For 13 crystals that contain copper, density and volume per atom were calculated with SevenNet-0, using SevenNet 0.13.0. The results are collected below. Unlike the other values, the mean atomic mass comes directly from the formula.

```
crystal         structure  density (g/cm³)  mean atomic mass (u)  volume per atom (Å³)
CaCuP            P6_3/mmc            4.009                 44.87                18.585
CuCl          zinc blende            4.146                 49.50                19.825
MgCd2Cu3P4          P-42m            5.034                 56.37                18.594
CuAsS                Pnma            4.758                 56.84                19.838
La2TiCuS6           Fm-3m            4.748                 58.16                20.340
TiCo3Cu4             P3m1            8.332                 59.86                11.930
Co2NiCu2             Immm            8.970                 60.73                11.242
CaCu2Ge2           I4/mmm            5.860                 62.49                17.706
CeCu2Si2           I4/mmm            6.572                 64.68                16.342
AlCuAgRh            F-43m            8.615                 75.33                14.519
Ni3Cu3Sn2            Pmm2            9.284                 75.52                13.507
Cu2AgPd            P4/mmm            9.943                 85.35                14.253
In2NiCuAgPd3           Pm           10.095                 97.38                16.017
```

For most crystals, the higher the density, the smaller the volume per atom. Compare In2NiCuAgPd3 and TiCo3Cu4. With 10.095 g/cm³, the density of In2NiCuAgPd3 is higher than the 8.332 g/cm³ of TiCo3Cu4, yet its volume per atom, 16.017 Å³, is larger than 11.930 Å³. The higher density of In2NiCuAgPd3 comes from the mass of its atoms. They weigh 97.38 u on average, against 59.86 u for TiCo3Cu4. This more than offsets the larger volume per atom of In2NiCuAgPd3, because density is mean atomic mass over volume per atom. The 3 crystals that contain nickel have a mean volume per atom of 13.589 Å³, the others one of 17.193 Å³. The volume per atom ranges from 11.242 Å³ for Co2NiCu2 to 20.340 Å³ for La2TiCuS6.